This table gathers calculated ionisation energy, electron affinity and minimum direct gap for 6 sheets that contain germanium. The calculations were done in VASP with HSE06. The crystal structures had been relaxed with r2SCAN+rVV10 before these calculations.

| crystal | form | ionisation energy (eV) | electron affinity (eV) | minimum direct gap (eV) |
|---|---|---|---|---|
| TiGeO3 | single layer | 6.36 | 3.6 | 3.123 |
| GeBi2Te4 | single layer | 5.49 | 4.1 | 1.474 |
| Ge4TeSe3 | single layer | 4.74 | 3.1 | 1.594 |
| Ge2Bi2Se5 | 2 layers | 5.65 | 4.8 | 0.880 |
| Sc2Ge2Se5 | 2 layers | 5.99 | 4.7 | 1.248 |
| Ge2TeSe | single layer | 4.47 | 3.2 | 1.266 |

As a rule of thumb for this table, the electron affinity is smaller in crystals whose minimum direct gap is larger. TiGeO3 and Ge4TeSe3 go against this. Although TiGeO3 has the larger minimum direct gap of the two, 3.123 eV against 1.594 eV, its electron affinity is larger, 3.6 eV against 3.1 eV. Compare Sc2Ge2Se5 and Ge2TeSe. Their minimum direct gaps are close, at 1.248 eV and 1.266 eV, while the electron affinity is 4.7 eV for Sc2Ge2Se5 and 3.2 eV for Ge2TeSe.